## A table of elastic constant C33, elastic constant C13 and density for crystals of space group I4/mmm

The table below lists the elastic constant C33, elastic constant C13 and density of 14 crystals of space group I4/mmm, and every value in it was calculated with PBEsol in VASP.

```
crystal	C33 (GPa)	C13 (GPa)	density (g/cm³)
NbMo2	424.29	155	9.9
Cr2Tl	182.13	142	11.7
GaIn2N3	286.40	129	8.1
LuAg2	166.40	72	11.1
Ca	22.42	16	1.6
V3Ni2	385.76	148	7.6
KO2	94.84	6	2.4
La2Bi	109.34	35	8.2
CsO2	69.00	5	4.1
Mg	49.37	35	1.8
Ti2RuMo2	397.84	129	8.7
Cu2Ir	231.18	194	14.2
NbGe2	337.20	79	8.3
RbO2	82.75	5	3.5
```

As a rule of thumb for this table, a higher elastic constant C13 mostly comes with a higher elastic constant C33, even if not every pair of crystals follows it. An exception can be found in Cu2Ir and Ti2RuMo2. With 194 GPa, Cu2Ir has a higher elastic constant C13 than Ti2RuMo2 with 129 GPa, yet its elastic constant C33 (231.18 GPa) is lower than the elastic constant C33 of Ti2RuMo2 (397.84 GPa). Averaged over the 3 crystals that contain oxygen, the elastic constant C13 is 5 GPa. For all the other crystals, the average is 103 GPa.